Listed below are 10 crystals that contain sulfur with their band gaps. These are calculated values, obtained with PBE in GPAW. All structures had first been relaxed with LDA, and the calculations were made on those. The column for mean atomic mass requires no calculation, since it follows from the formula.

```
crystal            mean atomic mass (u)  band gap (eV)
MnS2 (Pa-3)                          40           0.00
Mg2Cd2SeS3 (Pmm2)                    56           1.81
HfTaV2S8 (P2/m)                      60           0.00
Zn2SeS (P3m1)                        60           1.72
WS3 (P-42_1m)                        70           0.00
Zn5Hg3S8 (Pm)                        74           0.93
Cd2SeS (Pmn2_1)                      84           0.88
Sb4Te3S3 (C2/m)                      97           0.00
Pt3GeS4 (Pmmm)                       98           0.00
PbS (rock salt)                     120           0.22
```

In this table, the band gap and the mean atomic mass do not appear to be related in any clear way. Averaged over the 3 crystals that contain selenium, the band gap is 1.47 eV. For the remaining crystals it is 0.16 eV.